Calculated volume per atom, density and formation energy of crystals that contain nitrogen

Here we look at 13 crystals that contain nitrogen. Their volume per atom, density and formation energy were calculated with rev-vdW-DF2, using CP2K, and are collected in the table. Unlike the other columns, the mean atomic mass comes straight from the formula and not from the calculations.

| crystal | volume per atom (Å³) | density (g/cm³) | mean atomic mass (u) | formation energy (eV/atom) |
|---|---|---|---|---|
| Lu2BiN (P4/nmm) | 21.8 | 10.93 | 143.23 | −1.341 |
| TaMoN (P4/nmm) | 12.3 | 13.10 | 96.97 | −0.978 |
| Ta5MoN6 (Pmm2) | 10.6 | 14.12 | 90.40 | −1.318 |
| TaNbN2 (P-6) | 11.4 | 10.99 | 75.47 | −1.449 |
| Ba2VSbN4 (P4mm) | 17.4 | 5.99 | 62.92 | −0.556 |
| Cu3N (ReO3 type) | 14.2 | 6.00 | 51.16 | 0.292 |
| TiNbN2 (Pmm2) | 10.4 | 6.75 | 42.20 | −1.480 |
| TiAlGeN (P-6m2) | 16.7 | 4.01 | 40.37 | −0.512 |
| B2SbN (Imm2) | 15.4 | 4.26 | 39.35 | 0.624 |
| B2SbN (P-6m2) | 15.6 | 4.18 | 39.35 | 1.573 |
| Ge3N4 (P6_3/m) | 12.8 | 5.07 | 39.13 | −0.125 |
| Si3Ge3N8 (P-6) | 11.6 | 4.24 | 29.59 | −0.604 |
| B2AsN (P-6m2) | 13.4 | 3.43 | 27.64 | 0.662 |

- Crystals with a higher formation energy mostly have a lower density.
- Not every pair follows this. Although Cu3N has a higher formation energy than Si3Ge3N8 (0.292 eV/atom against −0.604 eV/atom), its density is higher (6.00 g/cm³ against 4.24 g/cm³).
- Of the crystals in the table, 3 contain boron. Their mean formation energy is 0.953 eV/atom, compared with −0.807 eV/atom for all the others.
- The highest formation energy in the table is that of B2SbN (P-6m2), at 1.573 eV/atom. At the other end stands TiNbN2, with −1.480 eV/atom.